Data brief: density of states near the Fermi level and density of crystals of space group Immm

Below are density of states near the Fermi level and density of 11 crystals of space group Immm. None of the values is measured. They were computed in SIESTA 5.4.2 with LDA. The mean atomic mass column needs no calculation. The formula alone fixes it.

```
crystal     DOS within 0.2 eV of the Fermi level (states/eV per atom)  mean atomic mass (u)  density (g/cm³)
CoP4                                                             0.48                  36.6             4.35
Al2Cu                                                            0.33                  39.2             4.71
Co2IrSi6                                                         0.33                  53.2             6.70
ZnCd2TeSe2                                                       0.23                  96.0             7.25
In3Sb2N                                                          0.33                 100.3             7.45
Zn2HgSe3                                                         0.33                  94.7             7.94
ZrNb2CN2                                                         0.39                  52.8             7.95
NbMo3                                                            0.50                  95.2            10.12
Nb2WCN2                                                          0.47                  68.3            10.90
Pd2Mo                                                            0.67                 102.9            12.01
NiIr2                                                            1.08                 147.7            19.39
```

Sorting by density of states near the Fermi level roughly sorts by density too. The crystals with a higher density of states near the Fermi level mostly show a higher density. CoP4 and Zn2HgSe3 form an exception. CoP4 has a higher density of states near the Fermi level (0.48 states/eV per atom against 0.33 states/eV per atom). Its density is lower all the same (4.35 g/cm³ against 7.94 g/cm³). For density of states near the Fermi level, NiIr2 leads with 1.08 states/eV per atom. ZnCd2TeSe2 comes last with 0.23 states/eV per atom.

Not all of these crystals are known to be makeable. The calculations do not settle this. Some exist only on paper.